**A table of maximum zone-centre phonon frequency without LO shift and degree of spin polarisation near the Fermi level for crystals that contain iron**

Here we look at 12 crystals that contain iron. For each of them the table gives the maximum zone-centre phonon frequency without LO shift and degree of spin polarisation near the Fermi level, calculated with HSE06 in the unnamed code.

\begin{tabular}{lrr}
\hline
crystal & max. phonon at Γ, no LO shift (cm⁻¹) & degree of spin polarisation (\%) \\
\hline
Fe2PtSn (F-43m) & 176 & 28 \\
FeCo2Pb (Heusler) & 189 & 40 \\
FeSb (P6/mmm) & 229 & 17 \\
Fe2NiSn (F-43m) & 230 & 15 \\
Fe2IrSn (F-43m) & 251 & 43 \\
Fe3Pt (Cu3Au type) & 254 & 78 \\
Fe2PtSi (F-43m) & 257 & 30 \\
FeSn (P6/mmm) & 263 & 8 \\
InFe (P6/mmm) & 265 & 34 \\
Fe3As (P6\_3/mmc) & 269 & 28 \\
FeCo (CsCl type) & 275 & 77 \\
Fe3As (Cu3Au type) & 283 & 10 \\
\hline
\end{tabular}

If we compare the degree of spin polarisation near the Fermi level with the maximum zone-centre phonon frequency without LO shift, no clear pattern appears in this set of crystals. The maximum zone-centre phonon frequency without LO shift of Fe3As (Cu3Au type), 283 cm⁻¹, is the highest in the table, while that of Fe2PtSn, 176 cm⁻¹, is the lowest.